**Properties of crystals of space group Cmm2 that contain arsenic: shear modulus, lattice parameter b and lattice parameter a**

For 7 crystals of space group Cmm2 that contain arsenic, the shear modulus, lattice parameter b and lattice parameter a were computed with MACE-MPA-0 using MACE 0.3.16, and the results are given in the table.

```
crystal      shear modulus (GPa)  b (Å)  a (Å)
Mg2Sb3AsO12                98.11  6.616  6.596
GaIn3As2N2                 23.15  7.771  7.404
Al2In2AsP3                 35.44  8.188  8.150
Ga2In2AsP3                 32.65  8.201  8.155
Al3InSb2As2                25.53  8.578  8.551
AlIn3Sb2As2                20.13  8.915  8.856
Al2In2Sb3As                21.36  8.904  8.869
```

Crystals with a larger lattice parameter a generally have a larger lattice parameter b as well. Compared with AlIn3Sb2As2, Al2In2Sb3As has a larger lattice parameter a (8.869 Å versus 8.856 Å) but a smaller lattice parameter b (8.904 Å versus 8.915 Å), contrary to the general pattern.